## Results for crystals that contain silicon: band gaps

We calculated the band gaps of 8 crystals that contain silicon with RPBE, using Quantum ESPRESSO 7.5, and collected the results in this table. All geometries were relaxed with PBEsol first, and the values here were calculated on those. No calculation is needed for the mean atomic mass, since the formula fixes it.

```
crystal	structure	band gap (eV)	mean atomic mass (u)
GaNi6Si2	P-62m	0.00	53.1
W2MoSi5Ge	I4mm	0.00	75.2
CrFeSi2	P2_1	0.00	41.0
SiGe	Imm2	0.51	50.4
Si2PbN4	P2_1/m	1.01	45.6
SiO2	fluorite	2.18	20.0
Si2SnO6	C2	3.60	30.1
Mg2SiO4	spinel	5.22	20.1
```

With a mean atomic mass of 20.0 u for SiO2 and 20.1 u for Mg2SiO4, the two are almost level, yet their values of band gap differ clearly, at 2.18 eV and 5.22 eV. Crystals with a higher mean atomic mass tend to have a smaller band gap. Not every pair fits. The mean atomic mass of SiGe is higher than that of CrFeSi2 (50.4 u against 41.0 u), and still the band gap of SiGe is larger (0.51 eV against 0.00 eV).